Results table: band gaps of crystals of space group Pm that contain nitrogen

The table below lists the band gaps of 9 crystals of space group Pm that contain nitrogen, calculated with SCAN in VASP 6.6.1. Prior to the calculations, each structure was relaxed with PBEsol. No calculation is behind the mean atomic mass. It is fixed by the formula.

| crystal | band gap (eV) | mean atomic mass (u) |
|---|---|---|
| Al2B2P3N | 0.0 | 22.8 |
| V3Al3N8 | 1.0 | 24.7 |
| Si2GeN4 | 4.1 | 26.4 |
| Al2GaAsN4 | 0.3 | 31.8 |
| Ga2InBN4 | 1.6 | 40.1 |
| AlGa3P2N2 | 0.0 | 40.8 |
| AlGa5As3PN2 | 0.0 | 54.9 |
| Tl2S3N2O3 | 0.6 | 58.1 |
| GaIn3N4 | 0.3 | 58.8 |

Across these crystals, mean atomic mass shows no clear dependence on band gap. For the 5 entries that contain aluminium, the mean band gap comes to 0.3 eV. For the rest it is 1.6 eV.